## Results for crystals of space group Cmm2: mean nearest-neighbour distance and density of states near the Fermi level

For 10 crystals of space group Cmm2, the mean nearest-neighbour distance and density of states near the Fermi level were calculated with PBE, using VASP 6.6.1. The values are collected below. The mean atomic mass is not a calculated result. It follows directly from the formula.

| crystal | mean nearest-neighbour distance (Å) | DOS within 0.2 eV of the Fermi level (states/eV per atom) | mean atomic mass (u) |
|---|---|---|---|
| MnCo7 | 2.46 | 1.16 | 58.43 |
| FeCo7 | 2.47 | 0.88 | 58.55 |
| Co7Ru | 2.48 | 1.24 | 64.20 |
| AlIn3As2N2 | 2.20 | 0.18 | 68.66 |
| Zr3TaGe2C2 | 2.22 | 0.52 | 77.99 |
| Si5GePb2 | 2.49 | 0.07 | 78.43 |
| Zr3Ge2PbC2 | 2.29 | 0.59 | 81.27 |
| NbWMo2 | 2.74 | 0.48 | 117.16 |
| NbAu3Te2S2 | 2.49 | 0.28 | 125.39 |
| Ni3Pt5 | 2.63 | 1.58 | 143.93 |

The density of states near the Fermi level ranges from 0.07 states/eV per atom for Si5GePb2 up to 1.58 states/eV per atom for Ni3Pt5. In this table the mean atomic mass and the density of states near the Fermi level show no clear relation. The mean density of states near the Fermi level is 1.09 states/eV per atom for the 3 crystals that contain cobalt and 0.53 states/eV per atom for those that do not.